## Point defects in crystals that contain germanium, calculated change in volume per atom and distance to the site's neighbours

Below are change in volume per atom and distance to the site's neighbours of 8 point defects in crystals that contain germanium. All values were calculated with MACE-MPA-0 in MACE.

```
crystal    crystal structure                                             defect  change in volume (%)  mean distance to neighbours (Å)
Si5GeN8                   Pm                                             20% Sb                  7.66                             2.01
SiGeO4                P2_1/c                         Bi-doped, cell of 48 atoms                  3.48                             2.10
HfGeSn2N4                 Cm                                           12.5% Sb                  0.29                             2.17
Ge3C                     R3m                         In-doped, cell of 48 atoms                  0.78                             2.31
ZrGeO4                  F222   12.5% P, +1.5% biaxial strain in the (110) plane                  7.24                             2.45
SiGe                  Cmc2_1  25% Ga, +2.4% biaxial strain in the (10-10) plane                  0.97                             2.46
Ge3Sn                   P3m1                                            11.1% P                 -1.68                             2.54
Hf4Co7Ge6              Im-3m                                             25% Nb                 -1.18                             2.77
```

Si5GeN8 with 20% Sb has the largest change in volume per atom in the table, 7.66 %, and Ge3Sn with 11.1% P the smallest, -1.68 %. The change in volume per atom and the distance to the site's neighbours tend to move in opposite directions: a larger change in volume per atom mostly comes with a smaller distance to the site's neighbours. An exception: ZrGeO4 with 12.5% P has a larger change in volume per atom than HfGeSn2N4 with 12.5% Sb (7.24 % against 0.29 %), while its distance to the site's neighbours is larger (2.45 Å against 2.17 Å).